## Calculated density of states near the Fermi level, work function and surface energy of films with (001) faces

The density of states near the Fermi level, work function and surface energy of 11 films with (001) faces were calculated with PBE. The program was VASP 6.6.1. The results are in the table.

```
crystal,crystal structure,film,DOS within 0.2 eV of the Fermi level (states/eV per atom),work function (eV),surface energy (J/m²)
RhO2(001),rutile,4.7 Å,1.08,5.36,2.1
NiPd2IrGe2(001),P-4m2,19.3 Å,0.46,4.67,1.2
CoCu2(001),I4/mmm,5.6 Å,0.89,4.67,1.5
Cu(001),fcc,7.2 Å,0.35,4.52,1.4
Pd2SiGe(001),P2_1,10.7 Å,0.29,4.44,0.6
W(001),bcc,9.5 Å,1.00,4.14,4.0
Al2Ni(001),Immm,4.0 Å,0.77,4.14,1.5
NbW2(001),I4/mmm,14.5 Å,1.18,4.10,4.3
CdAg2(001),Immm,18.0 Å,0.31,4.05,0.8
Mo2C(001),Pbcn,7.8 Å,0.78,3.66,3.2
HfTi4N5(001),I4/m,8.7 Å,0.46,2.66,1.3
```

The density of states near the Fermi level ranges from 0.29 states/eV per atom for Pd2SiGe(001) to 1.18 states/eV per atom for NbW2(001). Sort the crystals by density of states near the Fermi level. The surface energy then mostly grows as well. So a higher density of states near the Fermi level tends to mean a higher surface energy.

Not every pair follows the trend. Take NiPd2IrGe2(001) and Cu(001), with a density of states near the Fermi level of 0.46 states/eV per atom and 0.35 states/eV per atom. The surface energy values are 1.2 J/m² and 1.4 J/m². So the surface energy of NiPd2IrGe2(001) is lower, against the trend. Al2Ni(001) and Mo2C(001) have nearly the same density of states near the Fermi level, 0.77 states/eV per atom and 0.78 states/eV per atom. Their surface energy differs clearly: 1.5 J/m² against 3.2 J/m².